Listed below are 9 elemental crystals together with their density of states near the Fermi level and Fermi velocity. All values were calculated with WC using FLEUR. Prior to these calculations, the structures were relaxed with PBEsol.

\begin{tabular}{lrr}
\hline
crystal & DOS within 0.2 eV of the Fermi level (states/eV per atom) & mean Fermi velocity (×10⁵ m/s) \\
\hline
Ag (R-3m) & 0.3 & 12.9 \\
Rh (hcp) & 1.6 & 4.1 \\
Bi (I4\_1/amd) & 0.5 & 14.8 \\
Bi (Pm-3m) & 0.5 & 17.1 \\
Sb (I4\_1/amd) & 0.5 & 13.7 \\
Tl (fcc) & 0.6 & 11.0 \\
In (Pm-3m) & 0.5 & 13.4 \\
Rb (fcc) & 0.9 & 7.2 \\
V (bcc) & 1.7 & 4.1 \\
\hline
\end{tabular}

Crystals with a higher Fermi velocity tend to have a lower density of states near the Fermi level. An exception is found for Bi (I4_1/amd) and Ag: the Fermi velocity of Bi (I4_1/amd) is higher (14.8 ×10⁵ m/s against 12.9 ×10⁵ m/s), yet its density of states near the Fermi level is higher (0.5 states/eV per atom against 0.3 states/eV per atom).